The table lists band gaps for 10 crystals of space group Amm2, calculated with revPBE in FLEUR. Structures were relaxed beforehand with PBEsol. The mean atomic mass is not a calculated result. It follows from the formula. The band gaps here come from revPBE, which usually gives values smaller than those measured.

| crystal | mean atomic mass (u) | band gap (eV) |
|---|---|---|
| RbNbO3 | 45.27 | 2.23 |
| Fe6CoNi | 56.59 | 0.00 |
| KNbO3 | 36.00 | 2.01 |
| BaTiO3 | 46.64 | 2.22 |
| NiCu4Au3Sn4 | 114.89 | 0.00 |
| BaSrTi2O6 | 41.67 | 2.09 |
| RbNbSe3 | 83.06 | 0.00 |
| FeCo | 57.39 | 0.00 |
| NaNbO3 | 32.78 | 2.11 |
| NiPt5Si3 | 124.26 | 0.00 |

Where the band gap is larger, the mean atomic mass is usually lower. Counterexample: BaTiO3, band gap 2.22 eV, mean atomic mass 46.64 u, against KNbO3, band gap 2.01 eV, mean atomic mass 36.00 u. The band gap is larger for BaTiO3, the mean atomic mass higher. Averaged over the 5 crystals that contain oxygen, the band gap is 2.13 eV. The remaining entries average 0.00 eV.